Calculations with LDA in GPAW give the minimum direct gaps for the 17 crystals of two elements in the table below. We did not relax the structures with the same method: that step had already been done with PBE+D3(BJ). The mean atomic mass is fixed by the composition, so it is given here without any calculation.

```json
[
  {"crystal": "BeCl2", "structure": "CdI2 type", "mean atomic mass (u)": 26.6, "minimum direct gap (eV)": 6.524},
  {"crystal": "ZnO", "structure": "P6_3/mmc", "mean atomic mass (u)": 40.7, "minimum direct gap (eV)": 0.677},
  {"crystal": "ZnO", "structure": "rock salt", "mean atomic mass (u)": 40.7, "minimum direct gap (eV)": 2.088},
  {"crystal": "ZnCl2", "structure": "Ibam", "mean atomic mass (u)": 45.4, "minimum direct gap (eV)": 3.835},
  {"crystal": "ZnS", "structure": "P6_3/mmc", "mean atomic mass (u)": 48.7, "minimum direct gap (eV)": 1.427},
  {"crystal": "YCl3", "structure": "C2/m", "mean atomic mass (u)": 48.8, "minimum direct gap (eV)": 4.323},
  {"crystal": "SnS2", "structure": "Fd-3m", "mean atomic mass (u)": 60.9, "minimum direct gap (eV)": 0.994},
  {"crystal": "CdCl2", "structure": "P-4m2", "mean atomic mass (u)": 61.1, "minimum direct gap (eV)": 2.616},
  {"crystal": "In2S3", "structure": "R-3m", "mean atomic mass (u)": 65.2, "minimum direct gap (eV)": 0.767},
  {"crystal": "WS3", "structure": "P4/ncc", "mean atomic mass (u)": 70.0, "minimum direct gap (eV)": 0.824},
  {"crystal": "ZnSe", "structure": "P4/nmm", "mean atomic mass (u)": 72.2, "minimum direct gap (eV)": 1.370},
  {"crystal": "ZrBr4", "structure": "P2/c", "mean atomic mass (u)": 82.2, "minimum direct gap (eV)": 2.685},
  {"crystal": "Y2Se3", "structure": "R-3m", "mean atomic mass (u)": 82.9, "minimum direct gap (eV)": 2.043},
  {"crystal": "MoSe2", "structure": "P6_3/mmc", "mean atomic mass (u)": 84.6, "minimum direct gap (eV)": 1.429},
  {"crystal": "PbO", "structure": "Pmn2_1", "mean atomic mass (u)": 111.6, "minimum direct gap (eV)": 1.760},
  {"crystal": "SbI3", "structure": "R-3", "mean atomic mass (u)": 125.6, "minimum direct gap (eV)": 1.942},
  {"crystal": "PbI2", "structure": "P3m1", "mean atomic mass (u)": 153.7, "minimum direct gap (eV)": 2.023}
]
```

The minimum direct gap is largest for BeCl2, at 6.524 eV, and smallest for ZnO (P6_3/mmc), at 0.677 eV. For these crystals, the mean atomic mass does not rise or fall in any regular way with the minimum direct gap. The mean minimum direct gap is 4.325 eV for the 4 crystals that contain chlorine and 1.541 eV for all the others. Take Y2Se3 and PbI2: their minimum direct gaps (2.043 eV and 2.023 eV) are close, while their mean atomic masses (82.9 u and 153.7 u) are clearly apart.